Here are volumes per atom for 9 crystals that contain selenium. The calculations used PBE+D4 and were carried out in CP2K. The column of mean atomic mass comes from the chemical formula alone.

| crystal | structure | volume per atom (Å³) | mean atomic mass (u) |
|---|---|---|---|
| InSe | R3m | 29.38 | 96.9 |
| ZnCdSeS | Pmm2 | 23.86 | 72.2 |
| Ga2SeS | P-6m2 | 22.80 | 62.6 |
| Cd6Se5S | P3m1 | 28.45 | 91.8 |
| La2Se2S | P-6m2 | 34.43 | 93.6 |
| Se2S | C2 | 23.52 | 63.3 |
| Al2SeS | R3m | 22.71 | 41.2 |
| Cu2AuAsSe4 | P-42m | 22.92 | 89.4 |
| GaInTeSe | R3m | 29.51 | 97.8 |

The volume per atom ranges from 22.71 Å³ for Al2SeS to 34.43 Å³ for La2Se2S. The mean atomic masses mostly follow the volumes per atom. A crystal with a larger volume per atom usually has a higher mean atomic mass. Compare ZnCdSeS with Cu2AuAsSe4. The volume per atom of ZnCdSeS, 23.86 Å³, is larger than the 22.92 Å³ of Cu2AuAsSe4. The mean atomic mass of ZnCdSeS, 72.2 u, is lower than the 89.4 u of Cu2AuAsSe4. This goes against the tendency. Ga2SeS and Cu2AuAsSe4 are close in volume per atom (22.80 Å³ and 22.92 Å³). They are far apart in mean atomic mass (62.6 u and 89.4 u).